## Properties of crystals that contain niobium: mean nearest-neighbour distance and density of states near the Fermi level

Calculations with HSE12s in the unnamed plane-wave code supplied the mean nearest-neighbour distance and density of states near the Fermi level shown below for 8 crystals that contain niobium. Mean atomic masses are derived from the formulae, not from the calculations.

| crystal | structure | mean nearest-neighbour distance (Å) | mean atomic mass (u) | DOS within 0.2 eV of the Fermi level (states/eV per atom) |
|---|---|---|---|---|
| TaNbGe | I4/mmm | 2.66 | 115.5 | 0.441 |
| Nb3In | P4/mmm | 2.86 | 98.4 | 0.469 |
| NbRuGe | P-6m2 | 2.58 | 88.9 | 0.377 |
| NbW2Si6 | C222 | 2.54 | 69.9 | 0.199 |
| Nb2C | P-31m | 2.17 | 65.9 | 0.334 |
| NbS | NiAs type | 2.50 | 62.5 | 0.531 |
| NbMo2Si6 | C222 | 2.53 | 50.4 | 0.226 |
| TiNbSi4 | F222 | 2.53 | 42.2 | 0.209 |

In this table the largest mean nearest-neighbour distance belongs to Nb3In (2.86 Å) and the smallest to Nb2C (2.17 Å). As a rule, though not without exceptions, the crystals whose mean atomic mass is higher also have the larger mean nearest-neighbour distance. One exception is Nb2C: its mean atomic mass of 65.9 u is higher than the 42.2 u of TiNbSi4, but its mean nearest-neighbour distance, 2.17 Å, is smaller than that of TiNbSi4, 2.53 Å.